Here are 13 crystals that contain tellurium with their density and effective electron mass. The values come from r2SCAN calculations run in VASP 6.6.1.

```
crystal      structure  density (g/cm³)  electron mass (mₑ)
Zn2Cd4Te5Se       Pmm2             5.64               0.097
MgHg2PbTe4         R3m             6.27               0.106
Mg5Te2Se2S        Imm2             3.34               0.257
K2TeBr6          Fm-3m             3.65               0.392
La2TeSO2          C2/m             6.01               0.376
Zn4TeSe2S         P3m1             5.15               0.143
Cd4TeS3             Cm             5.05               0.133
KPTeH2O3            Cm             3.12               0.684
Li2SiTe3          Imm2             3.98               0.320
ZnCd2Hg3Te6         P1             6.71               0.037
KNaIn2Te4         I422             4.96               0.279
K3NaIn4Te8        P422             4.89               0.282
LiBiTe2           R-3m             6.57               0.187
```

The highest density here belongs to ZnCd2Hg3Te6, at 6.71 g/cm³. The lowest density belongs to KPTeH2O3, at 3.12 g/cm³. As a rule, a higher density goes along with a smaller effective electron mass in this table, though it doesn't hold for every pair. A case that breaks the pattern is La2TeSO2. Its density is higher than that of Mg5Te2Se2S (6.01 g/cm³ vs. 3.34 g/cm³), and still its effective electron mass is larger, 0.376 mₑ against 0.257 mₑ for Mg5Te2Se2S. Averaged over the 4 crystals that contain potassium, the density is 4.16 g/cm³, compared with 5.41 g/cm³ for the others.